The values of volume per atom, maximum atomic spin moment, density of states at the Fermi level and density shown here for 12 crystals that contain oxygen come from PBEsol calculations carried out in VASP.

| crystal | structure | volume per atom (Å³) | max. spin moment of an atom (μB) | DOS at the Fermi level (states/eV per atom) | density (g/cm³) |
|---|---|---|---|---|---|
| MgCoO2 | R-3m | 9.154 | 2.56 | 0.698 | 5.226 |
| NiAgO2 | P6_3/mmc | 11.096 | 0.58 | 0.589 | 7.429 |
| MgCrO2 | R-3m | 9.030 | 2.06 | 0.403 | 4.979 |
| LiNiO2 | R-3m | 8.246 | 0.74 | 0.556 | 4.915 |
| Ca2TiCrO6 | P4/mmm | 10.864 | 1.75 | 0.313 | 4.219 |
| ZnFeO2 | P4/mmm | 9.785 | 3.61 | 0.612 | 6.500 |
| LaFe2BiO6 | R3 | 11.311 | 3.44 | 0.490 | 8.156 |
| SrZrOsPbO6 | I-4 | 13.088 | 1.40 | 0.262 | 8.530 |
| Sr2TiRuO6 | I4/m | 11.848 | 1.33 | 0.249 | 5.889 |
| KZr2TiO6 | P4/mmm | 13.275 | 1.01 | 0.220 | 4.571 |
| SrZrRuPbO6 | I-4 | 12.914 | 1.37 | 0.286 | 7.498 |
| Sr2RuPbO6 | I4/m | 13.770 | 1.63 | 0.237 | 6.988 |

The density of states at the Fermi level ranges from 0.220 states/eV per atom for KZr2TiO6 up to 0.698 states/eV per atom for MgCoO2. A larger volume per atom tends to go with a lower density of states at the Fermi level, although not in every case. This does not hold for NiAgO2 and MgCrO2. The volume per atom of NiAgO2 is larger (11.096 Å³ against 9.030 Å³), but its density of states at the Fermi level of 0.589 states/eV per atom is higher than the 0.403 states/eV per atom of MgCrO2. The volume per atom of MgCoO2 and of MgCrO2 is nearly identical, at 9.154 Å³ and 9.030 Å³, yet the density of states at the Fermi level is 0.698 states/eV per atom for MgCoO2 and 0.403 states/eV per atom for MgCrO2. Averaged over the 4 entries that contain strontium, the density of states at the Fermi level comes to 0.259 states/eV per atom, against 0.485 states/eV per atom for the remaining crystals.